Shear modulus, lattice parameter a, band gap and maximum zone-centre phonon frequency without LO shift of crystals of space group Cmmm that contain fluorine

7 crystals of space group Cmmm that contain fluorine with their shear modulus, lattice parameter a, band gap and maximum zone-centre phonon frequency without LO shift, calculated with PBEsol in the unnamed code.

| crystal | shear modulus (GPa) | a (Å) | band gap (eV) | max. phonon at Γ, no LO shift (cm⁻¹) |
|---|---|---|---|---|
| MnCoF4 | 29.8 | 6.71 | 0.00 | 464.3 |
| Sc2BiF9 | 32.1 | 5.90 | 4.54 | 600.9 |
| Sc2InF9 | 40.0 | 5.74 | 5.68 | 626.1 |
| YSc2F9 | 36.8 | 5.83 | 6.34 | 615.1 |
| InBiF4 | 7.2 | 8.21 | 1.30 | 405.7 |
| KBiF4 | 9.2 | 7.95 | 3.18 | 441.1 |
| MgFeF4 | 34.1 | 6.67 | 0.00 | 502.1 |

InBiF4 has the largest lattice parameter a (8.21 Å), and Sc2InF9 has the smallest lattice parameter a (5.74 Å). Maximum zone-centre phonon frequency without LO shift and lattice parameter a rank the crystals in opposite orders, without exception. 3 crystals contain scandium. Their mean lattice parameter a is 5.82 Å, that of the others 7.38 Å. PBEsol band gaps typically fall short of measured ones.